Computed band gap and ionisation energy for films that contain potassium

I computed the band gap and ionisation energy of 7 films that contain potassium at the r2SCAN level with GPAW, and the table below summarizes the values.

```
crystal,crystal structure,film,band gap (eV),ionisation energy (eV)
K2PtC2(11-20),P-3m1,10.2 Å,0.8,2.27
KBiS2(11-20),R-3m,6.1 Å,1.0,4.32
KHgSe(001),C2/m,7.2 Å,1.2,3.46
KH2N(100),P4_2/ncm,9.9 Å,2.6,3.84
KInS2(11-20),R-3m,3.9 Å,3.2,5.55
KBrO3(11-20),R3m,8.9 Å,4.6,6.85
KCl(110),rock salt,11.0 Å,5.1,6.05
```

Of the crystals in the table, KBrO3(11-20) has the highest ionisation energy (6.85 eV) and K2PtC2(11-20) the lowest (2.27 eV). Crystals with a larger band gap tend to have a higher ionisation energy as well, although the trend is not without exceptions. This does not hold for KHgSe(001) and KBiS2(11-20). Although the band gap of KHgSe(001) is larger (1.2 eV compared with 1.0 eV), its ionisation energy of 3.46 eV is lower than the 4.32 eV of KBiS2(11-20).